The table lists maximum atomic spin moment and work function for 18 films with (110) faces, calculated with PBE in VASP.

```
crystal          crystal structure                    film  max. spin moment of an atom (μB)  work function (eV)
Fe2Co(110)                    Cmme                   4.6 Å                               2.8                4.31
NaCr2S4(110)                  P2/m                  11.9 Å                               2.8                4.91
NiPd(110)                   P4/mmm                  11.5 Å                               0.9                4.93
Fe2Co2NiPt(110)             P4/mmm                   4.1 Å                               3.0                4.83
Co2RhRu(110)                P4/mmm                   5.6 Å                               1.6                4.84
CrAu4(110)                    I4/m                  13.8 Å                               3.6                4.92
Al3CoNiPt(110)                C2/m                  14.6 Å                               0.5                4.52
Ni2CuPt(110)                     –  8 Å, Cu at the surface                               0.7                4.64
MnNi2Si(110)               Heusler                   6.0 Å                               3.8                4.62
FeNiPt2(110)                P4/mmm                   3.8 Å                               3.2                5.15
Ni3Pt(110)                    C2/m                   8.8 Å                               0.8                5.05
TiNb(110)                        –  9 Å, Ti at the surface                               0.5                4.00
FeRu2Si(110)               Heusler                   6.3 Å                               3.0                4.73
FePd3(110)                    Pmmm                   4.5 Å                               3.3                4.97
MnSb4(110)                       –  8 Å, Sb at the surface                               3.4                4.54
CePdBi(110)           half-Heusler                  12.1 Å                               1.0                3.30
MnFeB8(110)                   P2/m                   7.5 Å                               0.5                4.95
Co2PdPt(110)                  Pmmm                   4.4 Å                               2.0                5.11
```

With almost equal work function, 4.52 eV for Al3CoNiPt(110) and 4.54 eV for MnSb4(110), the two differ clearly in maximum atomic spin moment: 0.5 μB against 3.4 μB. In this set, the maximum atomic spin moment does not follow the work function in any clear way.